Calculated gap between filled and empty levels and distance to the site's neighbours of point defects in crystals that contain oxygen

For 7 point defects in crystals that contain oxygen, the gap between filled and empty levels and distance to the site's neighbours were calculated with r2SCAN+D3(BJ)-ATM, using the unnamed plane-wave code, and are given below.

| crystal | crystal structure | defect | gap between filled and empty levels (eV) | mean distance to neighbours (Å) |
|---|---|---|---|---|
| Sn2O3 | – | Bi-doped, sheet, cell of 30 atoms | 0.2 | 2.350 |
| Ba2In2O5 | Ima2 | Si-doped, cell of 36 atoms | 0.0 | 1.985 |
| MgZnO2 | Pmc2_1 | Y-doped, cell of 32 atoms | 0.0 | 2.146 |
| GaInO3 | P6_3/mmc | 25% Al | 2.3 | 1.887 |
| BaO | NiAs type | 4.17% Br | 0.0 | 3.073 |
| YTaO4 | C2/c | 12.5% Mo | 0.9 | 1.874 |
| Na3InP2O8 | C2/m | Ge-doped, cell of 56 atoms | 0.7 | 1.744 |

In most cases, a larger distance to the site's neighbours went with a smaller gap between filled and empty levels. Bi-doped Sn2O3 and Si-doped Ba2In2O5 went against this. With a distance to the site's neighbours of 2.350 Å, Bi-doped Sn2O3 exceeded Si-doped Ba2In2O5, at 1.985 Å, yet the gap between filled and empty levels of Bi-doped Sn2O3 was 0.2 eV and thus larger than the 0.0 eV of Si-doped Ba2In2O5. Although GaInO3 with 25% Al and YTaO4 with 12.5% Mo were almost equal in distance to the site's neighbours (1.887 Å and 1.874 Å), their gap between filled and empty levels was not: 2.3 eV for GaInO3 with 25% Al and 0.9 eV for YTaO4 with 12.5% Mo.